The following table reports the volume per atom, effective hole mass and effective electron mass of 6 crystals that contain strontium. All values were computed at the HSE06 level with the unnamed code.

| crystal | volume per atom (Å³) | hole mass (mₑ) | electron mass (mₑ) |
|---|---|---|---|
| SrNb6O16 (Amm2) | 12.770 | 2.387 | 0.6 |
| SrMnWO6 (P312) | 13.273 | 2.383 | 2.5 |
| SrMoTeO6 (P312) | 14.784 | 1.503 | 1.9 |
| SrCaGe2O6 (Pmma) | 10.663 | 0.930 | 0.2 |
| Sr3PbO4 (Pm-3m) | 17.219 | 0.178 | 0.3 |
| Ba2Na4SrCaBi4 (C2/m) | 34.053 | 0.105 | 0.1 |

In general, a larger effective hole mass is accompanied by a smaller volume per atom. An exception is SrMnWO6: its effective hole mass (2.383 mₑ) is larger than that of SrCaGe2O6 (0.930 mₑ), yet its volume per atom (13.273 Å³) is larger than that of SrCaGe2O6 (10.663 Å³). The volume per atom is largest for Ba2Na4SrCaBi4 (34.053 Å³) and smallest for SrCaGe2O6 (10.663 Å³).